Using vdW-DF-cx as implemented in SIESTA, we obtain the elastic constant C11, lattice parameter a, minimum optical phonon frequency and shear modulus of 7 crystals of space group P3m1, shown in the table.

```
crystal      C11 (GPa)  a (Å)  min. optical phonon at Γ (cm⁻¹)  shear modulus (GPa)
Al3SbAs2           116   4.16                             53.3                   35
CdSn2Se2S           97   4.15                             61.7                   27
Zn2IN              135   3.63                             35.1                   20
MgZnSe2             77   4.14                             55.6                   17
Ga3InTe2Se2         74   4.02                             18.1                   14
Cd2HgSeS2           77   4.24                             21.3                   13
CdHgSeS             85   4.25                             25.7                   12
```

The minimum optical phonon frequency ranges from 18.1 cm⁻¹ for Ga3InTe2Se2 to 61.7 cm⁻¹ for CdSn2Se2S. The minimum optical phonon frequency mostly increases along with the shear modulus: a higher shear modulus usually comes with a higher minimum optical phonon frequency. Ga3InTe2Se2 departs from this trend: its shear modulus is higher than that of CdHgSeS (14 GPa against 12 GPa), yet its minimum optical phonon frequency is lower (18.1 cm⁻¹ against 25.7 cm⁻¹).